The table holds calculated volume per atom, density and formation energy for 13 crystals that contain boron. The method was MACE-MPA-0, and the program was MACE 0.3.16. The mean atomic mass is not a calculated result. It follows from the formula.

| crystal | structure | volume per atom (Å³) | mean atomic mass (u) | density (g/cm³) | formation energy (eV/atom) |
|---|---|---|---|---|---|
| ReMoB2 | I-4m2 | 10.2 | 76 | 12.348 | -0.336 |
| Al2B2Sb3P | Fmm2 | 21.2 | 59 | 4.610 | 0.112 |
| Al6GaInB4As12 | P1 | 20.8 | 54 | 4.294 | -0.101 |
| ScCo3B2 | P6/mmm | 10.1 | 41 | 6.643 | -0.547 |
| AlGa2BP4 | Cm | 18.5 | 38 | 3.387 | -0.294 |
| LiCo6B4 | P-6m2 | 8.8 | 37 | 6.906 | -0.189 |
| YScB2O6 | R-3 | 11.2 | 25 | 3.730 | -3.223 |
| BaMgB8 | Pmn2_1 | 10.8 | 25 | 3.818 | 0.020 |
| AlB3P4 | P-4m2 | 13.4 | 23 | 2.833 | -0.302 |
| ScAl4BN6 | P3m1 | 10.5 | 21 | 3.259 | -1.207 |
| Al7BN8 | Cm | 10.0 | 19 | 3.237 | -1.319 |
| SrCaLi8B4O12 | P2/m | 10.7 | 16 | 2.498 | -2.574 |
| LiMgBO3 | C2/c | 9.5 | 15 | 2.629 | -2.559 |

The density ranges from 2.498 g/cm³ for SrCaLi8B4O12 to 12.348 g/cm³ for ReMoB2. Crystals with a higher mean atomic mass mostly have a higher density as well. The trend fails for Al6GaInB4As12 and LiCo6B4. Their mean atomic mass values are 54 u and 37 u. Their density values are 4.294 g/cm³ and 6.906 g/cm³. The density of Al6GaInB4As12 is lower, although its mean atomic mass is higher. The heavier atoms of Al6GaInB4As12 would raise its density. But its volume per atom is 20.8 Å³, compared with 8.8 Å³ for LiCo6B4. As density is mean atomic mass over volume per atom, the larger volume makes Al6GaInB4As12 the less dense of the two.